This section collects change in volume per atom, distance to the site's neighbours and substitution energy for 17 boron-doped crystals. The values are results of PET-OMAD-S calculations carried out with UPET.

| crystal | crystal structure | defect | change in volume (%) | mean distance to neighbours (Å) | substitution energy (eV) |
|---|---|---|---|---|---|
| Si3Ge2C | P3m1 | B-doped, +2.25% biaxial strain in the (0001) plane, cell of 24 atoms | 0.633 | 1.993 | -1.156 |
| Ge2Sn | P3m1 | B-doped, cell of 24 atoms | -4.301 | 2.186 | 1.308 |
| MgNi3C | Pm-3m | B-doped, cell of 40 atoms | 0.536 | 1.925 | -0.436 |
| MoSiC2 | P3m1 | B-doped, cell of 32 atoms | -2.044 | 1.742 | 1.926 |
| Al4Ag3 | I4/mmm | B-doped, cell of 35 atoms | 0.585 | 2.957 | 1.869 |
| Si4Ge3 | Imm2 | B-doped, cell of 28 atoms | -3.243 | 2.076 | 0.522 |
| Si5SnC6 | P3m1 | B-doped, cell of 36 atoms | -1.929 | 1.751 | 1.959 |
| Si4Ge5Sn | R3m | B-doped, cell of 30 atoms | -2.951 | 2.138 | 0.776 |
| Al3Cu | C2/m | B-doped, cell of 36 atoms | -0.131 | 2.689 | 1.847 |
| Si8GeC7 | Pm | B-doped, cell of 32 atoms | -2.105 | 1.799 | 1.599 |
| SiGe7 | R3 | B-doped, cell of 32 atoms | -3.125 | 2.111 | 0.690 |
| NiSe2 | Pa-3 | B-doped, cell of 24 atoms | -2.976 | 2.175 | 2.039 |
| Cu2ZnSnSe4 | I-4 | B-doped, cell of 32 atoms | -4.783 | 2.115 | 1.146 |
| SiC | P6_3mc | B-doped, cell of 32 atoms | 1.356 | 1.928 | 2.015 |
| Si3Ge2Sn | P3m1 | B-doped, cell of 24 atoms | -3.985 | 2.175 | 0.721 |
| Ta2C | CdI2 type | B-doped, cell of 27 atoms | 0.696 | 2.213 | 0.575 |
| Si4SnC5 | P3m1 | B-doped, cell of 40 atoms | 1.095 | 1.949 | 1.705 |

No clear connection between the substitution energy and the change in volume per atom can be seen in these data. Although B-doped NiSe2 and B-doped SiC are very close in substitution energy, at 2.039 eV and 2.015 eV, their values of the change in volume per atom, -2.976 % and 1.356 %, are clearly apart. All defects considered are neutral. Their energies are given for atoms exchanged with the pure elements.